Table of Poisson's ratio, minimum optical phonon frequency, Young's modulus and transverse speed of sound for crystals of space group Pmn2_1 that contain selenium

Here is what I got for 6 crystals of space group Pmn2_1 that contain selenium. The table lists their Poisson's ratio, minimum optical phonon frequency, Young's modulus and transverse speed of sound, all calculated with SevenNet-0 in SevenNet 0.13.0.

```
crystal     Poisson's ratio  min. optical phonon at Γ (cm⁻¹)  Young's modulus (GPa)  transverse speed of sound (km/s)
Al2SeS               0.2466                            48.42                   28.0                             2.027
Mg2TeSe              0.3397                            44.35                   36.6                             1.980
Zn2TeSe              0.3472                            40.40                   43.8                             1.755
CoAg2GeSe4           0.3717                            32.87                   30.6                             1.414
NaBiSeS              0.3369                            30.33                   32.8                             1.477
In2SeS               0.3085                            19.25                   27.7                             1.419
```

I get the highest minimum optical phonon frequency for Al2SeS, 48.42 cm⁻¹, and the lowest minimum optical phonon frequency for In2SeS, 19.25 cm⁻¹. As a rough trend, the entries with a higher minimum optical phonon frequency also have a higher transverse speed of sound. One case that doesn't fit is CoAg2GeSe4 compared with NaBiSeS. The minimum optical phonon frequency of CoAg2GeSe4 is 32.87 cm⁻¹ and that of NaBiSeS is 30.33 cm⁻¹, but the transverse speed of sound of CoAg2GeSe4 (1.414 km/s) is lower than the 1.477 km/s of NaBiSeS.